Calculated densities of states near the Fermi level of crystals of two elements

Using Elk, the densities of states near the Fermi level were calculated at the RPBE level for 16 crystals of two elements, and the values are summarised in the following table. The crystal structures used in these calculations had previously been relaxed with PBE. Unlike the other columns, the mean atomic mass is obtained from the formula rather than from the calculations.

```json
[
  {"crystal": "AlP (WC type)", "mean atomic mass (u)": 29.0, "DOS within 0.2 eV of the Fermi level (states/eV per atom)": 0.31},
  {"crystal": "AlNi (CsCl type)", "mean atomic mass (u)": 42.8, "DOS within 0.2 eV of the Fermi level (states/eV per atom)": 0.43},
  {"crystal": "AlCo (CsCl type)", "mean atomic mass (u)": 43.0, "DOS within 0.2 eV of the Fermi level (states/eV per atom)": 0.43},
  {"crystal": "CoSi (zinc blende)", "mean atomic mass (u)": 43.5, "DOS within 0.2 eV of the Fermi level (states/eV per atom)": 0.51},
  {"crystal": "NbSi2 (I4/mmm)", "mean atomic mass (u)": 49.7, "DOS within 0.2 eV of the Fermi level (states/eV per atom)": 0.31},
  {"crystal": "NbGe2 (I4/mmm)", "mean atomic mass (u)": 79.4, "DOS within 0.2 eV of the Fermi level (states/eV per atom)": 0.32},
  {"crystal": "NbAs2 (I4/mmm)", "mean atomic mass (u)": 80.9, "DOS within 0.2 eV of the Fermi level (states/eV per atom)": 0.49},
  {"crystal": "In2O (Pn-3m)", "mean atomic mass (u)": 81.9, "DOS within 0.2 eV of the Fermi level (states/eV per atom)": 0.53},
  {"crystal": "NiSb2 (Pnnm)", "mean atomic mass (u)": 100.7, "DOS within 0.2 eV of the Fermi level (states/eV per atom)": 0.43},
  {"crystal": "Rh3Mo (P6_3/mmc)", "mean atomic mass (u)": 101.2, "DOS within 0.2 eV of the Fermi level (states/eV per atom)": 0.85},
  {"crystal": "Rh3W (P6_3/mmc)", "mean atomic mass (u)": 123.1, "DOS within 0.2 eV of the Fermi level (states/eV per atom)": 0.78},
  {"crystal": "Rh3Re (P6_3/mmc)", "mean atomic mass (u)": 123.7, "DOS within 0.2 eV of the Fermi level (states/eV per atom)": 1.14},
  {"crystal": "Ru2W (P-3m1)", "mean atomic mass (u)": 128.7, "DOS within 0.2 eV of the Fermi level (states/eV per atom)": 0.96},
  {"crystal": "NiPb2 (Pnnm)", "mean atomic mass (u)": 157.7, "DOS within 0.2 eV of the Fermi level (states/eV per atom)": 0.58},
  {"crystal": "SnPb (I-4m2)", "mean atomic mass (u)": 163.0, "DOS within 0.2 eV of the Fermi level (states/eV per atom)": 0.57},
  {"crystal": "Ta2W (P-3m1)", "mean atomic mass (u)": 181.9, "DOS within 0.2 eV of the Fermi level (states/eV per atom)": 1.00}
]
```

The mean density of states near the Fermi level is 0.92 states/eV per atom for the 3 crystals that contain rhodium and 0.53 states/eV per atom for those that do not. Crystals with a higher density of states near the Fermi level generally have a higher mean atomic mass as well. The comparison of AlNi with NbSi2 runs counter to this trend. Although AlNi has the higher density of states near the Fermi level of the two (0.43 states/eV per atom against 0.31 states/eV per atom), its mean atomic mass is lower (42.8 u against 49.7 u). Another departure from the tendency concerns CoSi and NiSb2, with density of states near the Fermi level values of 0.51 states/eV per atom and 0.43 states/eV per atom and mean atomic mass values of 43.5 u and 100.7 u, respectively, so that the higher density of states near the Fermi level is here accompanied by the lower mean atomic mass.